Here are 16 crystals that contain indium together with their bulk modulus, shear modulus and density. These values are calculated, not measured: the method is LDA, and the program is CP2K.

| crystal | bulk modulus (GPa) | shear modulus (GPa) | density (g/cm³) |
|---|---|---|---|
| GaIn3P4 (P-43m) | 75 | 38.0 | 4.7 |
| InCl (Cmcm) | 28 | 10.4 | 4.8 |
| CuInS2 (P-4m2) | 83 | 28.0 | 5.0 |
| Al2GaInSb2As2 (Pm) | 60 | 33.0 | 5.0 |
| Al2GaInSb4 (Pm) | 54 | 29.4 | 5.1 |
| In2AsP (I-42d) | 65 | 30.6 | 5.3 |
| GaInS2 (P4/mmm) | 77 | 28.6 | 5.3 |
| GaIn3SbAs3 (Amm2) | 56 | 27.5 | 5.7 |
| GaInSbAs (P3m1) | 57 | 30.0 | 5.7 |
| ScInO3 (R3c) | 189 | 74.0 | 5.8 |
| InSb (wurtzite) | 46 | 21.8 | 5.8 |
| InCuSe2 (I-42d) | 68 | 24.4 | 5.9 |
| GaIn3BiAs3 (Amm2) | 53 | 22.8 | 6.2 |
| AlInO3 (cubic perovskite) | 203 | 98.0 | 6.5 |
| InSbTe2Se (R3m) | 45 | 17.4 | 6.7 |
| AlIn3N4 (Pm-3m) | 204 | 123.8 | 7.7 |

The bulk modulus and the density do not seem to follow each other here in any clear way. Of all the crystals listed, AlIn3N4 has the highest density, 7.7 g/cm³, while GaIn3P4 has the lowest, 4.7 g/cm³.

LDA usually gives volumes slightly smaller than measured, and so densities slightly too high.